The table lists change in volume per atom and distance to the site's neighbours for 8 oxygen-doped crystals, calculated at the GFN1-xTB level with tblite 0.8.0.

```
crystal  crystal structure                     defect  change in volume (%)  mean distance to neighbours (Å)
Ti6CN5                C2/m  O-doped, cell of 24 atoms                   0.7                             2.15
TiC              rock salt  O-doped, cell of 32 atoms                   0.0                             2.18
C                  diamond  O-doped, cell of 54 atoms                   1.8                             1.75
BN                wurtzite  O-doped, cell of 36 atoms                   2.8                             1.74
Ti8CN3               P-4m2  O-doped, cell of 24 atoms                   0.4                             2.14
B2PN                    Cm  O-doped, cell of 24 atoms                   3.8                             1.95
TiN              NiAs type  O-doped, cell of 36 atoms                   0.3                             2.13
Ti3CN2               P-3m1  O-doped, cell of 24 atoms                   0.7                             2.15
```

The change in volume per atom of O-doped B2PN, 3.8 %, is the largest change in volume per atom listed, while that of O-doped TiC, 0.0 %, is the smallest change in volume per atom. The change in volume per atom tends to run against the distance to the site's neighbours: a larger distance to the site's neighbours usually comes with a smaller change in volume per atom. O-doped Ti6CN5 and O-doped TiN go against this tendency: O-doped Ti6CN5 has the larger distance to the site's neighbours (2.15 Å against 2.13 Å), yet its change in volume per atom is larger (0.7 % against 0.3 %). The mean change in volume per atom is 0.4 % for the 5 crystals that contain titanium and 2.8 % for all others.